# Computed volume per atom and density for crystals that contain boron

The following 8 crystals that contain boron are shown with volume per atom and density. The calculations used PBEsol and were run in Quantum ESPRESSO. The mean atomic mass needs no calculation. The formula alone fixes it.

```
crystal       structure  volume per atom (Å³)  mean atomic mass (u)  density (g/cm³)
AlGaIn2B2As6         Cm                20.920                  66.5              5.3
Ga2InB2As5        I-4m2                19.636                  65.0              5.5
Ga3BAs4             R3m                20.396                  65.0              5.3
Hf2TiB6            R-3m                 9.348                  52.2              9.3
In5B2N7             R3m                12.677                  49.6              6.5
FePdB2           Pmc2_1                 8.922                  46.0              8.6
V3B2C              Amm2                 9.542                  31.1              5.4
ZrVB4              Immm                 8.957                  30.9              5.7
```

Crystals with a larger volume per atom mostly have a lower density. This does not hold for Ga2InB2As5 and V3B2C. Ga2InB2As5 has the larger volume per atom of the two, 19.636 Å³ against 9.542 Å³. Its density of 5.5 g/cm³ is higher than the 5.4 g/cm³ of V3B2C. FePdB2 and ZrVB4 have nearly the same volume per atom, 8.922 Å³ and 8.957 Å³. Their density differs clearly, 8.6 g/cm³ against 5.7 g/cm³.